Crystals that contain iridium: maximum atomic spin moments

Below are the maximum atomic spin moments of 11 crystals that contain iridium, as calculated using PBE in CP2K. Before these calculations, all structures had been relaxed using PBEsol. The mean atomic mass column comes from the formula alone and involves no calculation.

| crystal | mean atomic mass (u) | max. spin moment of an atom (μB) |
|---|---|---|
| Mn2Au3Ir3 (P-4m2) | 159.7 | 4.1 |
| Mn2CuIr (C2/m) | 91.4 | 3.3 |
| La2Mn3Ir3Ge4 (P2/m) | 109.2 | 3.0 |
| Fe6Ni3IrRu2 (Cmmm) | 75.5 | 2.5 |
| V2NiIrSi2 (R3m) | 68.2 | 0.9 |
| NbCoNiIr (Pmmm) | 100.7 | 0.7 |
| Sr2Ir2O5 (P4/mmm) | 71.1 | 0.6 |
| Al8Co3Ir5 (Pmmm) | 84.6 | 0.5 |
| TaIr2RuO8 (Cmm2) | 66.2 | 0.4 |
| Pd2IrRuGe2 (P4/nmm) | 108.6 | 0.0 |
| NiIrRuGe (P4mm) | 106.2 | 0.0 |

Averaged over the 3 crystals that contain manganese, the maximum atomic spin moment is 3.5 μB. For the others the mean is 0.7 μB. No clear trend links maximum atomic spin moment with mean atomic mass across these crystals.